**Calculated formation energy and minimum optical phonon frequency for crystals that contain arsenic**

This table holds calculated values of formation energy and minimum optical phonon frequency for 9 crystals that contain arsenic. The calculations used r2SCAN+rVV10 and were run in the unnamed plane-wave code.

```
crystal         formation energy (eV/atom)  min. optical phonon at Γ (cm⁻¹)
TiAsCl (P3m1)                        -1.13                           131.60
Al3As2P (Imm2)                       -0.65                           101.94
Al4As3P (Amm2)                       -0.63                            77.98
Al3As2P (P3m1)                       -0.64                            71.60
AlGaSbAs (R3m)                       -0.35                            58.60
Cd2AsI (P3m1)                        -0.39                            27.98
Cd2AsBr (P3m1)                       -0.45                            27.17
As2Se3 (Pnma)                        -0.10                            10.72
SnAsBr (P3m1)                        -0.33                           -27.76
```

The formation energy is highest for As2Se3 at -0.10 eV/atom and lowest for TiAsCl at -1.13 eV/atom. The table shows a tendency for the formation energy to drop as the minimum optical phonon frequency rises. An exception appears between AlGaSbAs (minimum optical phonon frequency 58.60 cm⁻¹, formation energy -0.35 eV/atom) and Cd2AsBr (minimum optical phonon frequency 27.17 cm⁻¹, formation energy -0.45 eV/atom). The minimum optical phonon frequency is higher for AlGaSbAs, but its formation energy is higher. In the phonon table, imaginary frequencies are written as negative numbers. Their presence means that this form of the structure is not stable.